Below are the band gap, volume per atom and formation energy of 18 crystals that contain caesium, each calculated with PBE using GPAW.

| crystal | band gap (eV) | volume per atom (Å³) | formation energy (eV/atom) |
|---|---|---|---|
| CsSb2Se6 (Fd-3m) | 0.0 | 34.73 | -0.1818 |
| CsMn2P2 (I4/mmm) | 0.0 | 21.59 | -0.5020 |
| Cs2Se (Pnma) | 1.8 | 46.53 | -1.0656 |
| CsRb (P4/mmm) | 0.0 | 101.83 | -0.0113 |
| CsRb2KI2Br2 (I-4m2) | 3.8 | 49.25 | -1.7176 |
| CsSn2Br5 (I4/mcm) | 2.4 | 37.36 | -1.1633 |
| CsRbSnBr6 (F-43m) | 1.4 | 38.21 | -1.3441 |
| CsRb2Sn3I9 (P-3m1) | 0.4 | 49.17 | -1.0443 |
| CsW2Se6 (Fd-3m) | 0.0 | 32.46 | -0.2417 |
| Cs2GaAgCl6 (P-3m1) | 2.3 | 31.75 | -1.4109 |
| Cs3HBr2 (P-6m2) | 2.7 | 45.33 | -1.2646 |
| CsHgCl3 (cubic perovskite) | 0.0 | 31.46 | -1.2398 |
| Cs2Ni3Se4 (Fmmm) | 0.6 | 28.46 | -0.6615 |
| CsSnBr2Cl (P4/mmm) | 0.6 | 39.20 | -1.3817 |
| Cs2PbCl6 (Fm-3m) | 1.5 | 35.03 | -1.4077 |
| Cs2Ga2Te3S (P1) | 1.7 | 41.50 | -0.8184 |
| Cs4SnPI3 (P-6m2) | 0.0 | 58.78 | -1.0635 |
| Cs2PdCl4 (P4/mmm) | 1.7 | 38.95 | -1.4626 |

- CsRb has the highest formation energy here (-0.0113 eV/atom), while CsRb2KI2Br2 has the lowest (-1.7176 eV/atom).
- I see a tendency for a larger band gap to go with a lower formation energy. It is not without exceptions.
- I note an exception in Cs2Se and CsSnBr2Cl. The band gap is 1.8 eV for Cs2Se and 0.6 eV for CsSnBr2Cl, and the formation energy is -1.0656 eV/atom and -1.3817 eV/atom, so the formation energy of Cs2Se is higher.
- A second exception: CsSn2Br5 has the larger band gap (2.4 eV against 1.5 eV for Cs2PbCl6), yet its formation energy is higher (-1.1633 eV/atom against -1.4077 eV/atom).
- The crystals that contain selenium, 4 in number, average -0.5376 eV/atom in formation energy, while the rest average -1.1308 eV/atom.

With PBE, calculated volumes tend to exceed measured ones slightly, so the densities are slightly underestimated. Caveat: calculations of this kind say nothing about whether all of these crystals can be made, and some have only been described on paper.